This page collects the volume per atom and density of 13 crystals that contain barium, as calculated with PBEsol+U in Quantum ESPRESSO 7.5. The mean atomic mass depends only on the formula, so it is not an outcome of the calculations.

| crystal | volume per atom (Å³) | mean atomic mass (u) | density (g/cm³) |
|---|---|---|---|
| BaTiTe3 (P3m1) | 32.785 | 114 | 5.8 |
| BaTiSe3 (P3m1) | 26.375 | 84 | 5.3 |
| Ba2HfPbO6 (P4/mmm) | 14.968 | 76 | 8.4 |
| Ba2TiPbO6 (P4/mmm) | 14.126 | 63 | 7.4 |
| Ba2HfTiO6 (Fm-3m) | 13.486 | 60 | 7.4 |
| Ba2TiSnO6 (Fm-3m) | 13.325 | 54 | 6.7 |
| BaSrTiSnO6 (F-43m) | 12.980 | 49 | 6.2 |
| BaMgHfTiO6 (F-43m) | 12.853 | 48 | 6.3 |
| Ba2TiMnO6 (Fm-3m) | 12.309 | 47 | 6.4 |
| BaTiO3 (P4mm) | 12.761 | 47 | 6.1 |
| BaTiO3 (P3m1) | 13.673 | 47 | 5.7 |
| BaTiO3 (R3m) | 12.675 | 47 | 6.1 |
| BaSrTi2O6 (P4mm) | 12.250 | 42 | 5.6 |

In this set, BaSrTi2O6 has the smallest volume per atom, at 12.250 Å³, and BaTiTe3 the largest volume per atom, at 32.785 Å³. A larger volume per atom tends to go with a higher mean atomic mass, although not in every case. This does not hold for BaTiO3 (P3m1) and BaSrTiSnO6. The volume per atom of BaTiO3 (P3m1) is larger (13.673 Å³ against 12.980 Å³), but its mean atomic mass of 47 u is lower than the 49 u of BaSrTiSnO6.